Results for point defects in crystals that contain silicon: maximum gap near the Fermi level, distance to the site's neighbours and change in volume per atom

The following table holds results for 12 point defects in crystals that contain silicon, namely their maximum gap near the Fermi level, distance to the site's neighbours and change in volume per atom. These were computed with PBEsol in VASP.

| crystal | crystal structure | defect | max. gap near the Fermi level (eV) | mean distance to neighbours (Å) | change in volume (%) |
|---|---|---|---|---|---|
| Sc2Si2O7 | C2/m | Lu-doped, cell of 33 atoms | 4.5 | 2.225 | 1.29 |
| Si3N4 | P6_3/m | 3.12% O | 4.1 | 1.804 | 0.35 |
| SiO2 | rutile | 6.25% H | 3.9 | 1.842 | 1.85 |
| Si5GeN8 | Cc | C-doped, cell of 28 atoms | 2.9 | 1.818 | 1.33 |
| Si2GeN4 | Pm | 4.17% C | 2.8 | 1.833 | 0.74 |
| Ge2SiN4 | Cc | In-doped, cell of 28 atoms | 2.2 | 2.059 | 3.40 |
| SnSiO4 | Cmmm | 6.25% F, +0.8% biaxial strain in the (001) plane | 1.4 | 1.751 | 1.25 |
| Ti2Pt2SiGe | P-4m2 | 25% Ta, −0.75% biaxial strain in the (001) plane | 0.9 | 2.535 | 1.24 |
| SiC | P6_3mc | 12.5% Al | 0.7 | 1.995 | 2.04 |
| ZnCdSiO4 | I2_12_12_1 | P-doped, cell of 28 atoms | 0.7 | 2.212 | 4.47 |
| SiGe | zinc blende | Ga-doped, cell of 32 atoms | 0.4 | 2.422 | 0.33 |
| Si | diamond | As-doped, cell of 32 atoms | 0.4 | 2.421 | -0.03 |

Of the crystals in the table, P-doped ZnCdSiO4 has the largest change in volume per atom, at 4.47 %, and As-doped Si has the smallest, at -0.03 %. Knowing the maximum gap near the Fermi level of a crystal in this set says little about its change in volume per atom.